## Shear modulus and elastic constant C33 for crystals of space group P4/mmm that contain tungsten

The table lists the shear modulus and elastic constant C33 of 13 crystals of space group P4/mmm that contain tungsten, calculated with PBEsol in VASP.

| crystal | shear modulus (GPa) | C33 (GPa) |
|---|---|---|
| Al5RhW2 | 76 | 272.3 |
| TiAl6W | 97 | 276.9 |
| Co2AgW | 57 | 278.8 |
| AgIr2W | 110 | 337.5 |
| CuIr2W | 139 | 364.5 |
| TaVW2 | 83 | 399.1 |
| Nb5WMo4 | 88 | 405.5 |
| TaCo6W | 162 | 448.1 |
| TiTaW2Mo4 | 113 | 454.0 |
| Ta2WMo3 | 114 | 456.8 |
| NbWSi4 | 170 | 478.7 |
| Re3W | 126 | 478.9 |
| TaW2Mo | 127 | 486.8 |

A higher shear modulus mostly goes with a higher elastic constant C33 in this table. CuIr2W runs against this: its shear modulus is higher than that of TiTaW2Mo4 (139 GPa against 113 GPa), yet its elastic constant C33 is lower (364.5 GPa against 454.0 GPa). Range of the shear modulus: from 57 GPa for Co2AgW to 170 GPa for NbWSi4.